### Crystals that contain tin: calculated volume per atom and density

The table below lists the volume per atom and density of 15 crystals that contain tin, all calculated with PBE in VASP.

| crystal | structure | volume per atom (Å³) | density (g/cm³) |
|---|---|---|---|
| Sn3C5 | Cmmm | 21.60 | 4.0 |
| SnPb2O3 | Pm | 21.64 | 7.4 |
| Nb2SnTe3 | P4mm | 24.85 | 7.7 |
| SnH5 | P4/mmm | 9.15 | 3.7 |
| GeSnP6 | Pm-3m | 17.80 | 4.4 |
| SnPb5S6 | P-3m1 | 26.78 | 7.0 |
| Rb3Sn | Fm-3m | 50.55 | 3.1 |
| Hf3SnS4 | Im-3m | 17.50 | 9.3 |
| Si3SnSe4 | Pm-3m | 21.60 | 5.0 |
| MgSn2O3 | P6/mmm | 21.32 | 4.0 |
| Sn3O2 | R-3c | 19.28 | 6.7 |
| TiSn | Cm | 19.89 | 7.0 |
| WSn | CsCl type | 18.48 | 13.6 |
| SnO | Pmma | 18.30 | 6.1 |
| SnPb5Se6 | Pm | 29.76 | 7.6 |

- Of all the crystals listed, Rb3Sn has the largest volume per atom (50.55 Å³) and SnH5 the smallest (9.15 Å³).
- Within this table, the volume per atom and the density show no clear relation to each other.
- Mean atomic mass in u divided by volume per atom in Å³, multiplied by 1.6605, gives the density in g/cm³.
- GeSnP6 and Hf3SnS4 differ little in volume per atom, at 17.80 Å³ and 17.50 Å³, but clearly in density, at 4.4 g/cm³ and 9.3 g/cm³.

PBE usually gives volumes slightly larger than measured, and so densities slightly too low.